Crystals that contain scandium: minimum direct gaps

For 11 crystals that contain scandium, the table lists minimum direct gaps as calculated at the PBEsol level in SIESTA. I took the structures from an earlier relaxation at the r2SCAN level. I did not calculate the mean atomic mass. It follows from the chemical formula.

```
crystal             minimum direct gap (eV)  mean atomic mass (u)
YSc3InN5 (R3m)                         1.26                    41
Cs3ScBr6 (Fm-3m)                       3.27                    92
ScGaO3 (R3m)                           2.01                    33
ScGaO3 (R32)                           3.85                    33
Sc2GaInN4 (Cm)                         1.45                    41
Y2Sc2AlInN6 (P2/m)                     0.82                    41
Sc2GaInN4 (P4mm)                       0.45                    41
La2ScAlSe6 (Fm-3m)                     0.79                    82
ScAl2InN4 (P4mm)                       0.69                    34
YSc2AlInN5 (Imm2)                      0.85                    39
Sc4InN5 (R-3m)                         1.34                    36
```

The minimum direct gap is largest for ScGaO3 (R32) and smallest for Sc2GaInN4 (P4mm). Sorting by mean atomic mass does not bring the minimum direct gap into any clear order. Averaged over the 7 crystals that contain indium, the minimum direct gap is 0.98 eV. For the rest it is 2.48 eV.